Listed here are 6 crystals of space group Fmm2 that contain chlorine with their mean nearest-neighbour distance, lattice parameter c and effective hole mass, all calculated with PBE using VASP 6.6.1.

| crystal | mean nearest-neighbour distance (Å) | c (Å) | hole mass (mₑ) |
|---|---|---|---|
| Cs2SnI3Cl3 | 2.9676 | 11.698 | 0.8 |
| Cs2Au2I3Cl3 | 2.7800 | 11.540 | 0.2 |
| Cs2Au2Br5Cl | 2.7501 | 11.183 | 0.3 |
| Rb2Au2I3Cl3 | 2.7292 | 11.418 | 0.2 |
| Na3VAs2Cl2 | 2.4618 | 12.057 | 0.9 |
| Na3VP2Cl2 | 2.4345 | 11.957 | 1.2 |

At 12.057 Å, the lattice parameter c of Na3VAs2Cl2 is the largest in the table. The lattice parameter c of Cs2Au2Br5Cl, at 11.183 Å, is the smallest. Where the effective hole mass is larger, the lattice parameter c is generally larger too. One departure from the tendency involves Cs2Au2Br5Cl and Cs2Au2I3Cl3. Although Cs2Au2Br5Cl has the larger effective hole mass of the two, at 0.3 mₑ against 0.2 mₑ, its lattice parameter c of 11.183 Å is smaller than the 11.540 Å of Cs2Au2I3Cl3.